**Calculated maximum atomic spin moment and density of states near the Fermi level for films that contain vanadium**

We calculated the maximum atomic spin moment and density of states near the Fermi level of 12 films that contain vanadium with PBE, using SIESTA. The results are listed below. The geometries used here come from earlier relaxations with PBEsol.

```
crystal          crystal structure                   film  max. spin moment of an atom (μB)  DOS within 0.2 eV of the Fermi level (states/eV per atom)
Zr3VW2C6(11-20)                  –  9 Å, V at the surface                               0.7                                                        0.4
TiVO4(100)                   I-4m2                  7.5 Å                               1.0                                                        0.4
VFe2N3(11-20)                 P3m1                  6.0 Å                               1.3                                                        0.8
VO2(100)                  P4_2/mnm                  9.1 Å                               1.3                                                        0.4
V2FeRu(110)                 P4/mmm                  8.3 Å                               1.4                                                        1.1
NbVO4(100)                   I-4m2                  5.8 Å                               1.4                                                        0.3
VPt3(111)               Cu3Au type                  4.5 Å                               0.5                                                        1.0
VAlO3(0001)                    R-3                  4.5 Å                               1.9                                                        0.9
Sc2V(11-20)                  P-6m2                  7.0 Å                               2.8                                                        1.2
V2O3(0001)                    R-3c                  4.7 Å                               2.2                                                        0.6
V3P2S(10-10)                     –  8 Å, S at the surface                               1.0                                                        0.9
Ta3V2N5(11-20)                   –  7 Å, V at the surface                               1.5                                                        0.3
```

The maximum atomic spin moment ranges from 0.5 μB for VPt3(111) to 2.8 μB for Sc2V(11-20). Knowing the maximum atomic spin moment of a crystal in this table tells little about its density of states near the Fermi level.